Listed here are 9 crystals of two elements with their density and mean nearest-neighbour distance. The values come from calculations with AM05, run in SIESTA. Only the formula is needed for the mean atomic mass, which is therefore not a result of the calculations.

| crystal | structure | mean atomic mass (u) | density (g/cm³) | mean nearest-neighbour distance (Å) |
|---|---|---|---|---|
| CdO | rock salt | 64 | 8.2 | 2.3556 |
| SnS | rock salt | 75 | 5.1 | 2.8973 |
| Al2Ru | Fddd | 52 | 6.3 | 2.5708 |
| SnC | P6_3mc | 65 | 6.7 | 2.1938 |
| Si5C7 | Cm | 19 | 3.2 | 1.7310 |
| Al2O3 | R-3c | 20 | 3.9 | 1.8670 |
| PtTe2 | CdI2 type | 150 | 10.0 | 2.7155 |
| VH | rock salt | 26 | 5.8 | 1.9531 |
| AgRu | CsCl type | 104 | 11.6 | 2.6891 |

Between Si5C7, at 3.2 g/cm³, and AgRu, at 11.6 g/cm³, lie all other densities of the table. A higher mean atomic mass goes, on the whole, with a higher density. Compared with CdO, SnS has a higher mean atomic mass, 75 u against 64 u. Even so, its density of 5.1 g/cm³ is lower than that of CdO, 8.2 g/cm³. Although the atoms of SnS are heavier, it is the less dense of the two because they take up more room: 24.322 Å³ per atom against 13.071 Å³ for CdO. Density is the mean atomic mass divided by the volume per atom, so the larger volume outweighs the extra mass.